The calculations cover 9 crystals of space group I-4m2. They were run with PBEsol in Quantum ESPRESSO. The table collects the resulting birefringences. Unlike the other columns, the mean atomic mass is not computed. It is taken from the formula. Keep one limit in mind. Such calculations cannot show that every crystal here can be made. Some have only been described on paper.

| crystal | mean atomic mass (u) | birefringence, extraordinary less ordinary index |
|---|---|---|
| YV2BiO8 | 44 | 0.277 |
| Hf2TiSiO8 | 47 | 0.153 |
| ScAl2N3 | 23 | 0.033 |
| Sc2AlN3 | 26 | 0.032 |
| ZrGeO4 | 38 | 0.021 |
| AlGa2N3 | 35 | -0.008 |
| KNaPdH4 | 25 | -0.050 |
| HfTiO4 | 48 | -0.144 |
| ZrTiO4 | 34 | -0.152 |

The highest birefringence in the table is that of YV2BiO8. The lowest is that of ZrTiO4. The mean atomic mass does not follow the birefringence in any clear way. Neither rises nor falls with the other.